For 16 crystals that contain hafnium, the density, transverse speed of sound and volume per atom were calculated with LDA using SIESTA, and the results are collected in the table.

| crystal | structure | density (g/cm³) | transverse speed of sound (km/s) | volume per atom (Å³) |
|---|---|---|---|---|
| SrHfO3 | cubic perovskite | 7.782 | 3.849 | 13.4 |
| HfN | wurtzite | 11.361 | 1.827 | 14.1 |
| HfTiB2 | P2_1/m | 9.076 | 4.520 | 11.3 |
| Hf4CoIr3Sb4 | P-43m | 13.064 | 2.511 | 19.5 |
| HfMnIrGe | F-43m | 14.648 | 2.200 | 14.1 |
| HfC | rock salt | 13.213 | 3.897 | 12.0 |
| ZrHf3N4 | Pm-3m | 12.616 | 3.774 | 11.2 |
| Hf3TaC4 | Pm-3m | 13.710 | 3.984 | 11.6 |
| HfTaGe2 | P4/mmm | 11.653 | 2.394 | 18.0 |
| HfAlCu2 | Heusler | 9.896 | 2.531 | 14.0 |
| HfRu | CsCl type | 14.455 | 2.735 | 16.1 |
| Zr3HfN4 | Pm-3m | 9.125 | 4.309 | 11.6 |
| HfTi3N4 | Pm-3m | 8.049 | 4.978 | 9.8 |
| HfSe2 | Pa-3 | 8.254 | 2.065 | 22.6 |
| HfIr2 | cubic Laves | 19.475 | 2.804 | 16.0 |
| HfPtGe | half-Heusler | 13.303 | 2.290 | 18.6 |

HfTi3N4 gave the highest transverse speed of sound of all the crystals listed (4.978 km/s), and HfN gave the lowest transverse speed of sound (1.827 km/s). A higher transverse speed of sound tended to go with a smaller volume per atom in this set. Comparing Hf4CoIr3Sb4 with HfN went against the tendency: the transverse speed of sound of Hf4CoIr3Sb4 was higher (2.511 km/s against 1.827 km/s), yet its volume per atom was larger (19.5 Å³ against 14.1 Å³). The tendency was also broken by Hf3TaC4 and ZrHf3N4. At 3.984 km/s, the transverse speed of sound of Hf3TaC4 was higher than the 3.774 km/s of ZrHf3N4, but the volume per atom of Hf3TaC4, at 11.6 Å³, was larger than the 11.2 Å³ found for ZrHf3N4.